Here are the surface energy and work function of 19 films with (100) faces. None of these values is taken from experiment: each comes from my own PBEsol calculation in VASP.

| crystal | crystal structure | film | surface energy (J/m²) | work function (eV) |
|---|---|---|---|---|
| VS2(100) | rutile | 11.3 Å | 0.53 | 5.7 |
| Ni3Ru(100) | Pmmn | 4.1 Å | 2.30 | 5.3 |
| YSc2In2N5(100) | C2/m | 4.7 Å | 2.24 | 5.0 |
| NiSi2(100) | I4/mcm | 11.0 Å | 1.43 | 5.0 |
| CoIr2(100) | Immm | 4.0 Å | 3.18 | 4.9 |
| CuPt(100) | C2/m | 14.6 Å | 2.18 | 4.9 |
| NiRuGe2(100) | Pmn2_1 | 9.4 Å | 1.86 | 4.6 |
| V3Co2RuSi3(100) | Imm2 | 7.7 Å | 2.11 | 4.5 |
| Ga(100) | Cmce | 9.1 Å | 0.63 | 4.5 |
| ZrCuSn2(100) | P4/nmm | 6.2 Å | 1.44 | 4.3 |
| ReMo4(100) | C2/m | 6.4 Å | 3.49 | 4.3 |
| TaNbN2(100) | Imm2 | 7.3 Å | 3.32 | 4.3 |
| LaRhSi3(100) | I4mm | 8.5 Å | 1.36 | 4.0 |
| LaPd2Ge2(100) | I4/mmm | 6.5 Å | 1.38 | 4.0 |
| TiMo5(100) | P2/m | 5.5 Å | 3.47 | 3.9 |
| Nb2AlN3(100) | C2/m | 14.0 Å | 2.91 | 3.7 |
| NaMnP(100) | P4/nmm | 11.1 Å | 1.15 | 3.2 |
| CaLi2(100) | I4/mmm | 5.7 Å | 0.55 | 2.9 |
| Ca2MgZnPd(100) | Imm2 | 4.4 Å | 0.79 | 2.9 |

The surface energy and the work function do not appear to be related in any clear way here. Split into two groups, the table gives a mean surface energy of 2.82 J/m² for the 3 crystals that contain nitrogen and 1.74 J/m² for all others. The surface energy is highest for ReMo4(100), with 3.49 J/m², and lowest for VS2(100), with 0.53 J/m².